### Crystals that contain iron: calculated Young's modulus, volume per atom and density

Listed below are 10 crystals that contain iron, each with its Young's modulus, volume per atom and density as calculated with SevenNet-l3i5 in SevenNet.

```
crystal             Young's modulus (GPa)  volume per atom (Å³)  density (g/cm³)
TiFeCu2Se4 (I-42m)                   30.6                 22.35              5.1
Fe2Pd3Pt3 (Fmm2)                    133.3                 14.68             14.4
Fe3Se2S (P-3m1)                      52.3                 14.27              6.9
FeAsO3 (R3m)                         50.5                 13.50              4.4
Fe2CoPt (Pmmm)                      235.6                 12.43             12.2
FeCoNiPt (Pmmm)                     212.9                 12.26             12.5
Fe3Co10Pt (P3m1)                    223.0                 11.14             10.1
MnFe2Ni9 (P-3m1)                    209.4                 11.08              8.7
FeNi3O4 (Pm-3m)                     247.6                  9.69              6.3
FeNi3B3 (Cc)                        200.0                  8.61              7.3
```

Broadly, the volume per atom and the Young's modulus move in opposite directions, with some exceptions. For Fe2CoPt, the volume per atom of 12.43 Å³ exceeds the 8.61 Å³ of FeNi3B3, yet its Young's modulus is higher, 235.6 GPa against 200.0 GPa, contrary to the trend. Fe2Pd3Pt3 and FeAsO3 likewise run against the tendency, since Fe2Pd3Pt3 combines a larger volume per atom (14.68 Å³ versus 13.50 Å³ for FeAsO3) with a Young's modulus of 133.3 GPa, which is higher than the 50.5 GPa found for FeAsO3. Splitting the table, the 4 crystals that contain nickel average 217.5 GPa in Young's modulus, and the rest 120.9 GPa. With 247.6 GPa, FeNi3O4 has the highest Young's modulus in the table, and TiFeCu2Se4 has the lowest, at 30.6 GPa.